# Table of maximum gap near the Fermi level and defect formation energy for point defects in crystals that contain germanium

The values below are maximum gap near the Fermi level and defect formation energy of 9 point defects in crystals that contain germanium, computed with LDA as implemented in CP2K 2026.2.

| crystal | crystal structure | defect | max. gap near the Fermi level (eV) | defect formation energy (eV) |
|---|---|---|---|---|
| Si2GeN4 | Cc | H interstitial, cell of 29 atoms | 3.555 | 2.3 |
| Si5GeN8 | I-4 | Ge-on-Si antisite (site 2 of 2), cell of 28 atoms | 3.515 | 2.2 |
| Mg2TiGeO6 | R3 | Cu interstitial, cell of 41 atoms | 1.264 | 4.3 |
| ZnGeP2 | I-42d | Cu interstitial, cell of 33 atoms | 0.693 | 1.9 |
| Si5Ge | I-4m2 | Ge interstitial, cell of 31 atoms | 0.446 | 3.9 |
| Ge3Sn3Te5S | P1 | Sn vacancy (next to 6 Te), cell of 23 atoms | 0.419 | 0.6 |
| SiGe9 | I-4 | Ge-on-Si antisite, cell of 40 atoms | 0.375 | 0.0 |
| Si3Ge | P3m1 | Si-on-Ge antisite, cell of 36 atoms | 0.341 | -0.1 |
| ScGe2SbTe5 | P3m1 | Sb-on-Ge antisite (site 2 of 2), cell of 36 atoms | 0.254 | 0.6 |

The maximum gap near the Fermi level ranges from 0.254 eV for the Sb-on-Ge antisite in ScGe2SbTe5 to 3.555 eV for the H interstitial in Si2GeN4. Most crystals with a higher defect formation energy also show a larger maximum gap near the Fermi level, although the pattern is not strict. The tendency does not hold for the Cu interstitial in Mg2TiGeO6 and the H interstitial in Si2GeN4. With 4.3 eV against 2.3 eV, the Cu interstitial in Mg2TiGeO6 leads in defect formation energy, while its maximum gap near the Fermi level of 1.264 eV is smaller than the 3.555 eV of the H interstitial in Si2GeN4. All defects are neutral. Their energies are given for atoms exchanged with the pure elements.